Point defects in crystals that contain platinum: calculated maximum shift of a host atom and outward shift of the neighbours

In this example we computed the maximum shift of a host atom and outward shift of the neighbours of 8 point defects in crystals that contain platinum. Every calculation used EAM and was run in LAMMPS.

```
crystal     crystal structure                               defect  max. shift of a host atom (Å)  mean outward shift of neighbours (Å)
FeNi3Pt4                P-4m2         Fe vacancy, cell of 31 atoms                           0.07                                 −0.03
AuPt7                   Fm-3m         Au vacancy, cell of 31 atoms                           0.06                                 −0.06
FeCo6Pt                P4/mmm         Fe vacancy, cell of 31 atoms                           0.04                                 −0.03
FeNiPt2                P4/mmm  Pt-on-Fe antisite, cell of 32 atoms                           0.04                                  0.04
FeCo2Pt                  Pmmm  Co-on-Pt antisite, cell of 32 atoms                           0.04                                 −0.03
Fe6PdPt                P4/mmm  Pt-on-Pd antisite, cell of 32 atoms                           0.02                                 −0.02
PdPt2               CdI2 type  Pt-on-Pd antisite, cell of 27 atoms                           0.01                                 −0.01
FeCo2Ni4Pt              P-4m2  Co-on-Fe antisite, cell of 32 atoms                           0.01                                  0.00
```

The maximum shift of a host atom and the outward shift of the neighbours tended to move in opposite directions. Crystals whose maximum shift of a host atom was larger mostly had an outward shift of the neighbours that was smaller. Not all crystals followed this. Compared with the Pt-on-Pd antisite in Fe6PdPt, the Pt-on-Fe antisite in FeNiPt2 had a larger maximum shift of a host atom, 0.04 Å against 0.02 Å, and still a larger outward shift of the neighbours, 0.04 Å against −0.02 Å.